For 9 point defects in crystals that contain aluminium, the distance to the site's neighbours and change in volume per atom were calculated with PBE in the unnamed code. The results follow.

\begin{tabular}{lrrrr}
\hline
crystal & crystal structure & defect & mean distance to neighbours (Å) & change in volume (\%) \\
\hline
AlCu & WC type & Pb-doped, cell of 36 atoms & 2.92 & 5.3 \\
Al3Ga2 & C2/m & Li-doped, cell of 30 atoms & 2.87 & -0.9 \\
TiAlCu & P3m1 & 25\% Zn & 2.77 & 1.7 \\
AlGa3Sb2P2 & Cm & Te-doped, cell of 32 atoms & 2.74 & 0.6 \\
LuAl7Au3 & R-3c & Li-doped, cell of 44 atoms & 2.58 & -0.2 \\
Al3NiCu & P3m1 & Fe-doped, cell of 45 atoms & 2.55 & 0.0 \\
AlInP2 & P3m1 & Mg-doped, cell of 32 atoms & 2.53 & 0.8 \\
YAlInN3 & P3m1 & Ti-doped, cell of 54 atoms & 2.21 & 0.3 \\
ZnAl6SiN8 & Pm & O-doped, cell of 32 atoms & 2.00 & 1.2 \\
\hline
\end{tabular}

The data give no clear trend of distance to the site's neighbours with change in volume per atom. Pb-doped AlCu shows the largest distance to the site's neighbours of the set, 2.92 Å, and O-doped ZnAl6SiN8 the smallest, 2.00 Å.